Crystals that contain gallium: calculated density and minimum optical phonon frequency

For 10 crystals that contain gallium, the density and minimum optical phonon frequency were calculated with SevenNet-0+D3(BJ), using SevenNet, and are summarised in the table.

| crystal | density (g/cm³) | min. optical phonon at Γ (cm⁻¹) |
|---|---|---|
| Ga2InN3 (Immm) | 7.6 | −228.9 |
| La4GaAgO8 (C2/m) | 6.9 | −89.9 |
| GaInSb2 (P-4m2) | 5.6 | 50.8 |
| GaSbAs2 (R3m) | 5.2 | 25.6 |
| GaSe (R3m) | 5.0 | 40.3 |
| Sc6GaN7 (Immm) | 4.8 | 107.9 |
| Al2GaSb3 (P3m1) | 4.7 | 44.7 |
| Ga3InSe2S2 (Pm) | 4.6 | 35.7 |
| AlGaSbP (I2_12_12_1) | 4.3 | 82.4 |
| ScAl2GaN4 (P-42m) | 4.0 | 198.0 |

The density is highest for Ga2InN3, with 7.6 g/cm³, and lowest for ScAl2GaN4, with 4.0 g/cm³. A higher density mostly goes with a lower minimum optical phonon frequency. One departure from this is found for GaInSb2 compared with Ga3InSe2S2. The density is higher for GaInSb2 (5.6 g/cm³ against 4.6 g/cm³), but the minimum optical phonon frequency is higher (50.8 cm⁻¹ against 35.7 cm⁻¹). Averaged over the 3 crystals that contain aluminium, the density is 4.3 g/cm³. For the remaining crystals the average is 5.7 g/cm³. Imaginary phonon frequencies are listed as negative numbers in the table. Their presence means that the structure is not stable in this form.